### The minimum direct gaps of crystals that contain zinc

We calculated the minimum direct gaps for 7 crystals that contain zinc with G0W0@PBE in ABINIT 10.8.3, and the results are listed below. Before these calculations, the crystal structures had been relaxed with a different method, r2SCAN. You do not need a calculation for the mean atomic mass: it comes straight from the formula.

\begin{tabular}{lrr}
\hline
crystal & mean atomic mass (u) & minimum direct gap (eV) \\
\hline
ZnTe (zinc blende) & 96.49 & 1.918 \\
CaZn2O3 (P3m1) & 36.47 & 2.420 \\
MgZn2O3 (P3m1) & 33.84 & 2.634 \\
ZnF2 (rutile) & 34.46 & 6.848 \\
KZnF3 (cubic perovskite) & 32.29 & 8.932 \\
ZnS (zinc blende) & 48.72 & 3.248 \\
ZnF2 (fluorite) & 34.46 & 7.295 \\
\hline
\end{tabular}

The minimum direct gap runs from 1.918 eV for ZnTe up to 8.932 eV for KZnF3. As a general tendency, the mean atomic mass is lower where the minimum direct gap is larger. ZnF2 (rutile) and MgZn2O3 go against this. With 6.848 eV, ZnF2 (rutile) has the larger minimum direct gap (for MgZn2O3 it is 2.634 eV), but the mean atomic mass of ZnF2 (rutile), 34.46 u, is higher than that of MgZn2O3, 33.84 u. The 3 crystals that contain fluorine have a mean minimum direct gap of 7.692 eV. For the others, the mean is 2.555 eV.